# Effective electron mass and volume per atom of crystals of space group I4mm

The effective electron mass and volume per atom of 9 crystals of space group I4mm were calculated with PBE in GPAW and are listed below.

| crystal | electron mass (mₑ) | volume per atom (Å³) |
|---|---|---|
| Ba3CaCl4F4 | 0.62 | 22.973 |
| BaCa3Cl4F4 | 0.69 | 19.606 |
| LaYCdO4 | 0.68 | 15.378 |
| Na6PbO5 | 0.33 | 14.306 |
| BaLaAlO4 | 0.65 | 13.933 |
| LaAlPbO4 | 0.56 | 13.286 |
| LaLuMgO4 | 0.57 | 12.909 |
| LuYMgO4 | 0.53 | 12.026 |
| LuMgAlO4 | 0.26 | 11.172 |

The volume per atom is largest for Ba3CaCl4F4 (22.973 Å³) and smallest for LuMgAlO4 (11.172 Å³). The volume per atom tends to be larger where the effective electron mass is larger. An exception: the effective electron mass of LaLuMgO4 is larger than that of Na6PbO5 (0.57 mₑ against 0.33 mₑ), but its volume per atom is smaller (12.909 Å³ against 14.306 Å³).